Listed below are 10 crystals with the cubic perovskite structure together with their effective hole mass and volume per atom, as calculated with HSE06 in VASP. Only the mean atomic mass is not a calculated quantity here. It is determined by the chemical formula.

<table>
<tr><th>crystal</th><th>hole mass (mₑ)</th><th>volume per atom (Å³)</th><th>mean atomic mass (u)</th></tr>
<tr><td>CsPbBr3</td><td>0.2</td><td>42.389</td><td>115.96</td></tr>
<tr><td>RbPbBr3</td><td>0.2</td><td>41.945</td><td>106.48</td></tr>
<tr><td>LiPbBr3</td><td>0.2</td><td>41.236</td><td>90.77</td></tr>
<tr><td>RbCdF3</td><td>1.0</td><td>17.707</td><td>50.97</td></tr>
<tr><td>TaAgO3</td><td>1.5</td><td>12.401</td><td>67.36</td></tr>
<tr><td>YGaO3</td><td>0.8</td><td>10.911</td><td>41.33</td></tr>
<tr><td>LuGaO3</td><td>0.8</td><td>10.787</td><td>58.54</td></tr>
<tr><td>YAlO3</td><td>0.7</td><td>9.929</td><td>32.78</td></tr>
<tr><td>SrSiO3</td><td>0.9</td><td>9.747</td><td>32.74</td></tr>
<tr><td>CaSiO3</td><td>0.9</td><td>9.099</td><td>23.23</td></tr>
</table>

On the whole, the mean atomic mass is higher in crystals whose volume per atom is larger, although not in every case. Compare RbCdF3 with TaAgO3. Although RbCdF3 has the larger volume per atom (17.707 Å³ versus 12.401 Å³), its mean atomic mass of 50.97 u is lower than that of TaAgO3, which is 67.36 u. Of the crystals in the table, CsPbBr3 has the largest volume per atom, at 42.389 Å³, and CaSiO3 the smallest, at 9.099 Å³.